### Computed maximum atomic spin moment and band gap for a set of crystals that contain magnesium

Using the unnamed code at the r2SCAN+rVV10 level, we have calculated the maximum atomic spin moment and band gap of 6 crystals that contain magnesium. The results are collected in the table below. The crystal structures had previously been relaxed with PBEsol.

| crystal | structure | max. spin moment of an atom (μB) | band gap (eV) |
|---|---|---|---|
| MgMnC2O6 | R-3 | 4.26 | 3.4 |
| Mg2MnS3 | I-4m2 | 4.04 | 2.9 |
| MgCoO2 | Pmn2_1 | 2.42 | 0.9 |
| Mg4CoNiIr10B4 | P4/m | 2.24 | 0.0 |
| Mg2CoIr5B2 | P4/mbm | 2.24 | 0.0 |
| MgMnGe | P4/nmm | 2.66 | 0.0 |

- The mean band gap is 2.1 eV for the 3 crystals that contain manganese and 0.3 eV for all others.
- In broad terms, the band gap tends to be larger where the maximum atomic spin moment is larger.
- MgMnGe and MgCoO2 run counter to this tendency. The maximum atomic spin moment of MgMnGe (2.66 μB) exceeds that of MgCoO2 (2.42 μB), whereas the band gap of MgMnGe (0.0 eV) is smaller than that of MgCoO2 (0.9 eV).